Below are the Drude plasma energy, maximum zone-centre phonon frequency without LO shift and Debye temperature of 7 crystals that contain molybdenum. The calculations used r2SCAN as implemented in the unnamed plane-wave code.

```
crystal           Drude plasma energy (eV)  max. phonon at Γ, no LO shift (cm⁻¹)  elastic Debye temperature (K)
TiVMoC2 (R3m)                         4.24                                683.13                          696.5
VMoC (P3m1)                           5.24                                660.07                          655.2
ZrNbMoC2 (R3m)                        3.94                                620.96                          577.4
MoSiAs (P4/nmm)                       4.15                                446.76                          475.6
TiNbRhMo (F-43m)                      4.02                                240.86                          430.5
PtIrWMo (Pmm2)                        5.51                                207.98                          425.2
ZrMoSi2 (R-3m)                        3.73                                358.16                          391.1
```

- The Debye temperature ranges from 391.1 K for ZrMoSi2 to 696.5 K for TiVMoC2.
- There is a tendency for the Debye temperature to be higher when the maximum zone-centre phonon frequency without LO shift is higher.
- ZrMoSi2 and TiNbRhMo go against this tendency. ZrMoSi2 has the higher maximum zone-centre phonon frequency without LO shift (358.16 cm⁻¹ against 240.86 cm⁻¹), yet its Debye temperature is lower: 391.1 K against 430.5 K.
- Averaged over the 3 crystals that contain carbon, the Debye temperature is 643.0 K. For the rest it is 430.6 K.